### Crystals with the wurtzite structure: calculated density, elastic constant C13 and elastic constant C33

For 6 crystals with the wurtzite structure, the density, elastic constant C13 and elastic constant C33 were computed with PBE+D4. The program used was CP2K 2026.2. The table summarises the results.

```
crystal  density (g/cm³)  C13 (GPa)  C33 (GPa)
BP                  3.05       21.0        478
AlP                 2.37       43.4        179
InP                 4.70       35.5        128
CuCl                4.29       42.8         87
CuI                 5.73       27.2         83
CdSe                5.50       35.5         79
```

Broadly speaking, the density decreases as the elastic constant C33 increases in this set, so that a higher elastic constant C33 generally means a lower density. Not every crystal fits this picture. For BP the elastic constant C33 is 478 GPa, which is higher than the 179 GPa of AlP, but for AlP the density is 2.37 g/cm³, and that of BP, 3.05 g/cm³, is higher. Of the crystals in the table, 3 contain phosphorus. Their mean density is 3.37 g/cm³, whereas the remaining crystals have a mean of 5.17 g/cm³. Among these crystals, the density is highest for CuI and lowest for AlP, with values of 5.73 g/cm³ and 2.37 g/cm³ respectively.